Set: 11 point defects in crystals that contain magnesium. Quantities: distance to the site's neighbours, change in volume per atom and density of states near the Fermi level. Source: PBEsol calculations in VASP.

```
crystal    crystal structure                                                               defect  mean distance to neighbours (Å)  change in volume (%)  DOS within 0.4 eV of the Fermi level (states/eV per atom)
MgSi2B2                 Pnnm                                                                25% N                           1.6357                -10.61                                                      0.301
Mg4VN4                 P-43m                                                                25% C                           2.1860                  1.64                                                      0.014
MgGaNi2              Heusler                                           Mn-doped, cell of 32 atoms                           2.4551                 -0.81                                                      0.581
Mg6SeSO4               P-3m1                                            P-doped, cell of 48 atoms                           2.4630                  0.08                                                      0.083
MgAl2               I4_1/amd  Si-doped, +1.5% biaxial strain in the (001) plane, cell of 24 atoms                           2.6578                 -0.48                                                      0.400
Mg2TaPt3              P4/mmm                                           Zn-doped, cell of 24 atoms                           2.7739                 -0.87                                                      0.415
Li3Mg3Ag2               Amm2                                                             16.7% Au                           2.8994                 -3.96                                                      0.364
Mg2Ag5                  Immm                                                               25% Au                           2.9082                 -2.12                                                      0.282
MgCd3               P6_3/mmc                                           Ag-doped, cell of 24 atoms                           3.0228                 -1.65                                                      0.278
Mg                       hcp                                                             6.25% Si                           3.0801                 -3.40                                                      0.394
Mg14SiSb               P-6m2                                                             2.38% Li                           3.1259                 -0.46                                                      0.385
```

In this set, the change in volume per atom does not follow the density of states near the Fermi level. Top of the range in change in volume per atom: Mg4VN4 with 25% C, 1.64 %. Bottom: MgSi2B2 with 25% N, -10.61 %.